For 15 point defects in crystals that contain oxygen, the distance to the site's neighbours, maximum gap near the Fermi level and change in volume per atom were calculated with r2SCAN+rVV10 using the unnamed code. The results are collected in the following table.

<table>
<tr><th>crystal</th><th>crystal structure</th><th>defect</th><th>mean distance to neighbours (Å)</th><th>max. gap near the Fermi level (eV)</th><th>change in volume (%)</th></tr>
<tr><td>BaZrO3</td><td>cubic perovskite</td><td>Fe-doped, cell of 40 atoms</td><td>2.01</td><td>0.874</td><td>-2.17</td></tr>
<tr><td>LiTaO3</td><td>R3c</td><td>Co-doped, cell of 40 atoms</td><td>1.93</td><td>1.206</td><td>-1.36</td></tr>
<tr><td>MoO3</td><td>Pnma</td><td>25% V</td><td>1.79</td><td>1.222</td><td>-1.50</td></tr>
<tr><td>InGaZnO4</td><td>R3m</td><td>V-doped, cell of 28 atoms</td><td>2.07</td><td>1.383</td><td>-1.92</td></tr>
<tr><td>GeO2</td><td>Pbcn</td><td>Ni-doped, cell of 24 atoms</td><td>1.87</td><td>1.559</td><td>-0.70</td></tr>
<tr><td>MgZnO2</td><td>R3m</td><td>25% Al</td><td>1.80</td><td>1.795</td><td>0.13</td></tr>
<tr><td>MnAl2O4</td><td>spinel</td><td>Pb-doped, cell of 28 atoms</td><td>2.28</td><td>2.006</td><td>5.69</td></tr>
<tr><td>SrTiO3</td><td>cubic perovskite</td><td>Br-doped, cell of 40 atoms</td><td>2.32</td><td>2.150</td><td>4.77</td></tr>
<tr><td>Ga4GeO8</td><td>C2/m</td><td>Se-doped, cell of 39 atoms</td><td>2.40</td><td>2.569</td><td>2.00</td></tr>
<tr><td>Ba2ZrO4</td><td>I4/mmm</td><td>S-doped, cell of 35 atoms</td><td>2.46</td><td>3.287</td><td>4.07</td></tr>
<tr><td>SiO2</td><td>P4_2/mnm</td><td>C-doped, cell of 48 atoms</td><td>1.89</td><td>3.426</td><td>1.26</td></tr>
<tr><td>YAlO3</td><td>Pnma</td><td>8.33% P</td><td>2.28</td><td>3.637</td><td>9.05</td></tr>
<tr><td>Ba4Zr3O10</td><td>I4/mmm</td><td>Br-doped, cell of 34 atoms</td><td>2.84</td><td>3.698</td><td>4.25</td></tr>
<tr><td>Sr3V2O8</td><td>R-3m</td><td>Ta-doped, cell of 26 atoms</td><td>1.83</td><td>4.127</td><td>2.99</td></tr>
<tr><td>MgAl2O4</td><td>Cmcm</td><td>2.5% S</td><td>2.19</td><td>5.472</td><td>2.74</td></tr>
</table>

A larger change in volume per atom mostly goes together with a larger maximum gap near the Fermi level in this table. The tendency does not hold for Pb-doped MnAl2O4 and MgAl2O4 with 2.5% S: with 5.69 % the change in volume per atom of Pb-doped MnAl2O4 is larger than the 2.74 % of MgAl2O4 with 2.5% S, while the maximum gap near the Fermi level of Pb-doped MnAl2O4, 2.006 eV, is smaller than that of MgAl2O4 with 2.5% S, 5.472 eV. The 3 crystals that contain aluminium have a mean maximum gap near the Fermi level of 3.705 eV, compared with 2.275 eV for the remaining ones. At the two ends of the range in maximum gap near the Fermi level are Fe-doped BaZrO3, with 0.874 eV, and MgAl2O4 with 2.5% S, with 5.472 eV.